## Computed density and mean nearest-neighbour distance, crystals that contain titanium

Quantum ESPRESSO was used with rVV10 to calculate the density and mean nearest-neighbour distance of the 14 crystals that contain titanium tabulated below. Mean atomic mass depends only on the formula, so it is listed as given rather than computed.

| crystal | structure | density (g/cm³) | mean atomic mass (u) | mean nearest-neighbour distance (Å) |
|---|---|---|---|---|
| TiPtSi | half-Heusler | 8.616 | 90 | 2.5695 |
| Ti2TaW3 | P3m1 | 13.685 | 138 | 2.7645 |
| TiC | P6_3/mmc | 4.028 | 30 | 2.0965 |
| BaCaTi2O6 | P4/mmm | 4.931 | 37 | 2.1230 |
| BaSrTi2O6 | Fm-3m | 5.426 | 42 | 2.1629 |
| Ti2O3 | R-3c | 4.478 | 29 | 2.0222 |
| TiW7 | Im-3m | 17.019 | 167 | 2.7654 |
| TiCoSb | half-Heusler | 7.293 | 76 | 2.5662 |
| TiWO5 | I4mm | 4.138 | 45 | 1.8671 |
| TiWC | P3m1 | 10.552 | 81 | 2.1334 |
| TiS2 | P6_3/mmc | 3.155 | 37 | 2.4637 |
| Ti3TaC4 | Pm-3m | 7.276 | 47 | 2.1987 |
| Ti2Cd | I4/mmm | 6.212 | 69 | 2.8414 |
| TiSi2O6 | C222 | 2.308 | 22 | 1.6528 |

As a rule, though not without exception, a larger mean nearest-neighbour distance is accompanied by a higher mean atomic mass in this set. One counter-example is TiS2, whose mean nearest-neighbour distance of 2.4637 Å is larger than the 2.1334 Å of TiWC. Even so, its mean atomic mass is lower, at 37 u compared with 81 u. Likewise, Ti2Cd has a larger mean nearest-neighbour distance than TiPtSi (2.8414 Å versus 2.5695 Å), whilst its mean atomic mass is lower (69 u versus 90 u). Across the set, mean nearest-neighbour distance ranges from 1.6528 Å for TiSi2O6 to 2.8414 Å for Ti2Cd.